Table of maximum atomic spin moments for crystals of three elements

In the table, 9 crystals of three elements are given with their maximum atomic spin moments, which were obtained from PBE+U calculations in ABINIT. Prior to these calculations, the structures were relaxed with PBEsol. The mean atomic mass column is obtained from the formula alone, not from the calculations.

```
crystal          structure  max. spin moment of an atom (μB)  mean atomic mass (u)
CePd2Si2            I4/mmm                             0.003                 81.83
TiVO4                 Cmmm                             0.980                 27.13
K2CrF6               Fm-3m                             2.054                 27.13
Rb2CrF6              Fm-3m                             2.058                 37.44
KVF3      cubic perovskite                             2.603                 29.41
CrGaO3                 R32                             2.716                 33.94
Gd2SeO2              P-3m1                             7.000                 85.09
GdRh3B               Pm-3m                             7.049                 95.36
GdAg3B               Pm-3m                             7.183                 98.33
```

A tendency can be seen for the maximum atomic spin moment to be larger in crystals whose mean atomic mass is higher. CePd2Si2 and KVF3 go against this. Although the mean atomic mass of CePd2Si2 (81.83 u) is higher than that of KVF3 (29.41 u), a smaller maximum atomic spin moment is obtained for CePd2Si2: 0.003 μB against 2.603 μB. The maximum atomic spin moment of GdAg3B, 7.183 μB, is the largest value in the table. At the other end, 0.003 μB is obtained for CePd2Si2.